## Calculated effective hole mass, effective electron mass and band gap for crystals that contain magnesium

Here are 10 crystals that contain magnesium with their effective hole mass, effective electron mass and band gap. The values come from GLLB-SC calculations run in GPAW 26.7.0. The geometries used here were relaxed with PBEsol first. Mean atomic mass is listed for reference. It follows from the formula.

| crystal | structure | hole mass (mₑ) | electron mass (mₑ) | mean atomic mass (u) | band gap (eV) |
|---|---|---|---|---|---|
| Mg3CdH5F3 | Amm2 | 1.2 | 0.6 | 20.61 | 5.218 |
| Mg2ZnO3 | I4/mmm | 0.9 | 0.4 | 27.00 | 4.513 |
| MgGeN2 | I-42d | 0.6 | 0.3 | 31.24 | 4.536 |
| MgZn2S3 | I-4m2 | 0.5 | 0.2 | 41.87 | 4.331 |
| MgCdSeS | R3m | 0.5 | 0.2 | 61.94 | 3.226 |
| Mg3ZnCd2Se6 | P1 | 0.5 | 0.2 | 69.75 | 2.942 |
| Mg4Te3Se | Cm | 0.6 | 0.3 | 69.87 | 4.099 |
| MgCd3Se2S2 | Cm | 0.4 | 0.2 | 72.95 | 2.281 |
| MgCdHgSe3 | P3m1 | 0.2 | 0.1 | 95.70 | 1.014 |
| MgCd3Te2Se2 | P3m1 | 0.4 | 0.2 | 96.83 | 1.071 |

- On the whole, mean atomic mass goes down as band gap goes up: where the band gap is larger, the mean atomic mass tends to be lower.
- Compare MgGeN2 and Mg2ZnO3: MgGeN2 has a band gap of 4.536 eV and Mg2ZnO3 one of 4.513 eV, so MgGeN2 has the larger band gap. Its mean atomic mass is higher, though: 31.24 u for MgGeN2, 27.00 u for Mg2ZnO3.
- Of all the crystals here, MgCdHgSe3 has the smallest band gap, 1.014 eV, and Mg3CdH5F3 the largest, 5.218 eV.
- Mean band gap: 2.439 eV for the 6 crystals that contain selenium, 4.649 eV for all others.